The table lists the lattice parameter a and minimum optical phonon frequency of 17 crystals with the Heusler structure, calculated with r2SCAN in VASP 6.6.1.

```
crystal,a (Å),min. optical phonon at Γ (cm⁻¹)
ScPt2Sn,6.577,32.39
TiCo2Sn,6.058,210.68
Ba2AgSb,8.325,56.30
MgIr2Ge,6.089,143.61
Ni2SiGe,5.737,126.01
KAg2Sb,7.230,22.92
TiTaRu2,6.232,165.51
Ca2AgSb,7.538,62.64
Ca2AuAs,7.230,68.53
ScGaPt2,6.370,57.54
MgAlIr2,6.059,156.46
TiCo2Hg,6.017,194.60
CuRh2Sn,6.162,171.39
TiNbRu2,6.232,183.68
MgAlRh2,6.041,200.08
TiFe2Sn,5.995,239.56
Sr2AuAs,7.616,64.77
```

- No crystal in the table exceeds TiFe2Sn in minimum optical phonon frequency, at 239.56 cm⁻¹, and none falls below KAg2Sb, at 22.92 cm⁻¹.
- Crystals with a higher minimum optical phonon frequency tend to have a smaller lattice parameter a.
- The trend does not hold for TiNbRu2 relative to Ni2SiGe. The minimum optical phonon frequency is higher for TiNbRu2 (183.68 cm⁻¹) than for Ni2SiGe (126.01 cm⁻¹), while the lattice parameter a is larger for TiNbRu2 (6.232 Å) than for Ni2SiGe (5.737 Å).
- Averaged over the 5 crystals that contain titanium, the minimum optical phonon frequency is 198.81 cm⁻¹, against 96.89 cm⁻¹ for the rest.